The elastic constant C12, elastic constant C11, lattice parameter a and elastic constant C44 of crystals of the Cu3Au type

Using UPET at the PET-OMat-S level, we calculated the elastic constant C12, elastic constant C11, lattice parameter a and elastic constant C44 of 17 crystals of the Cu3Au type. The table summarizes the results.

| crystal | C12 (GPa) | C11 (GPa) | a (Å) | C44 (GPa) |
|---|---|---|---|---|
| NbCo3 | 153.8 | 291.47 | 3.6445 | 148.43 |
| ScIr3 | 173.6 | 309.60 | 3.9457 | 142.84 |
| TiCo3 | 152.4 | 225.86 | 3.5736 | 131.96 |
| TiPt3 | 180.2 | 323.64 | 3.9450 | 131.12 |
| Mn3Ge | 144.3 | 205.33 | 3.6563 | 119.28 |
| ScPt3 | 158.6 | 268.89 | 4.0040 | 107.11 |
| FePd3 | 119.5 | 196.56 | 3.8878 | 93.59 |
| CoCu3 | 133.7 | 182.17 | 3.5967 | 87.20 |
| Pd3Sn | 118.6 | 200.12 | 4.0393 | 69.79 |
| ZrZn3 | 82.2 | 112.68 | 4.0710 | 67.78 |
| MgPd3 | 120.3 | 139.03 | 3.9680 | 62.99 |
| Mg3Ni | 55.9 | 72.43 | 4.1287 | 55.01 |
| Cd3Ni | 88.7 | 95.25 | 4.1757 | 37.47 |
| CoAu3 | 125.8 | 147.68 | 4.0446 | 31.12 |
| LaIn3 | 32.0 | 79.17 | 4.7962 | 26.15 |
| La3Pb | 32.3 | 54.98 | 5.0816 | 25.56 |
| Mg3Hg | 38.0 | 50.33 | 4.4062 | 23.56 |

A higher elastic constant C11 mostly goes with a higher elastic constant C12. Pd3Sn departs from this trend: its elastic constant C11 of 200.12 GPa exceeds the 147.68 GPa of CoAu3, yet its elastic constant C12 of 118.6 GPa is lower than the 125.8 GPa of CoAu3.

Likewise, LaIn3 combines a higher elastic constant C11 than Mg3Hg (79.17 GPa vs. 50.33 GPa) with a lower elastic constant C12 (32.0 GPa vs. 38.0 GPa). The mean elastic constant C11 is 87.26 GPa among the 3 crystals that contain magnesium and 192.39 GPa among the others.